**Table of Fermi velocity, density of states near the Fermi level, elastic constant C11 and formation energy for crystals that contain mercury**

We look at 7 crystals that contain mercury in this table. The Fermi velocity, density of states near the Fermi level, elastic constant C11 and formation energy were calculated with PBEsol, using VASP.

| crystal | mean Fermi velocity (×10⁵ m/s) | DOS within 0.2 eV of the Fermi level (states/eV per atom) | C11 (GPa) | formation energy (eV/atom) |
|---|---|---|---|---|
| MnHg (P4/mmm) | 3.827 | 0.897 | 95.3 | 0.335 |
| LaHg3 (Cu3Au type) | 3.874 | 1.105 | 72.1 | -0.429 |
| Ba2Hg (I4/mmm) | 4.296 | 0.973 | 36.7 | -0.422 |
| CdHgS2 (P4/mmm) | 5.367 | 0.265 | 122.1 | -0.292 |
| HgPbSe2 (P4/mmm) | 6.717 | 0.269 | 86.3 | -0.287 |
| HgPbS2 (P4/mmm) | 7.202 | 0.227 | 98.4 | -0.272 |
| NaHg3 (Cu3Au type) | 9.832 | 0.317 | 38.8 | -0.204 |

The elastic constant C11 spans a range from 36.7 GPa for Ba2Hg to 122.1 GPa for CdHgS2. Crystals with a higher elastic constant C11 tend to have a lower density of states near the Fermi level. MnHg and HgPbSe2 break the pattern. MnHg has the higher elastic constant C11, at 95.3 GPa against 86.3 GPa. Its density of states near the Fermi level, 0.897 states/eV per atom, is higher than the 0.269 states/eV per atom of HgPbSe2.